# Crystals of two elements: calculated density, volume per atom and density of states near the Fermi level

The table below lists the density, volume per atom and density of states near the Fermi level of 9 crystals of two elements, all calculated with PBE+D3(BJ) in CP2K 2026.2.

```
crystal             density (g/cm³)  volume per atom (Å³)  DOS within 0.2 eV of the Fermi level (states/eV per atom)
CaSi (zinc blende)            1.485                38.121                                                      3.215
CaSi2 (P6/mmm)                2.736                19.469                                                      0.522
AuO2 (Cmcm)                   9.123                13.892                                                      0.776
P5Cl2 (R-3m)                  2.971                18.028                                                      0.331
InTe (NiAs type)              6.700                30.040                                                      0.333
GaS (zinc blende)             3.400                24.854                                                      0.739
AgTe (zinc blende)            6.331                30.880                                                      0.844
Zn3P2 (Pn-3m)                 4.769                17.973                                                      0.124
LiAl (Fd-3m)                  1.855                15.186                                                      0.156
```

Knowing the volume per atom of a crystal in this table tells us little about its density. To obtain the density, we divide the mean atomic mass by the volume per atom. If the mass is in u and the volume in Å³, a factor of 1.6605 converts the result to g/cm³. No crystal in the table exceeds AuO2 in density, which reaches 9.123 g/cm³ there, and none falls below CaSi, at 1.485 g/cm³.